The table lists formation energy and density for 17 crystals of three elements. All values were calculated with PBEsol in VASP.

| crystal | structure | formation energy (eV/atom) | density (g/cm³) |
|---|---|---|---|
| Al8Si5B | R-3m | 0.282 | 2.22 |
| Mg3AsP | P-3m1 | -0.624 | 2.96 |
| LaSnB12 | P4/mmm | -0.173 | 4.49 |
| Sc3CoC4 | Immm | -0.538 | 4.64 |
| Li3TlTe3 | Pm-3m | -0.487 | 4.84 |
| Sc5GaAs6 | P4/mmm | -1.136 | 5.17 |
| ZrVC2 | P-6m2 | -0.316 | 5.41 |
| RbCu4Te3 | P4/mmm | -0.229 | 6.52 |
| Cd2SiO4 | Pbam | -1.755 | 6.93 |
| GaFe3B | Pm-3m | -0.077 | 7.62 |
| TaAl4W | Cmmm | 0.017 | 8.39 |
| GaIn5Bi6 | P-4m2 | -0.007 | 9.18 |
| Nb2CrCo3 | P6_3/mmc | -0.203 | 9.21 |
| Hf5P5O2 | C2/m | -1.612 | 9.31 |
| Sc3Au2Pt | P-3m1 | -0.948 | 10.91 |
| Os2Bi2O7 | Fd-3m | -1.133 | 10.94 |
| Ag5Au3Sb4 | Pmm2 | 0.054 | 11.37 |

There is no clear pattern between the formation energy and the density in this data. By formation energy, Sc5GaAs6 and Os2Bi2O7 are almost equal, at -1.136 eV/atom and -1.133 eV/atom. By density, they are not, at 5.17 g/cm³ and 10.94 g/cm³. For formation energy, Al8Si5B leads with 0.282 eV/atom. Cd2SiO4 comes last with -1.755 eV/atom. A mean formation energy of -1.500 eV/atom holds for the 3 crystals that contain oxygen. The remaining ones average -0.313 eV/atom.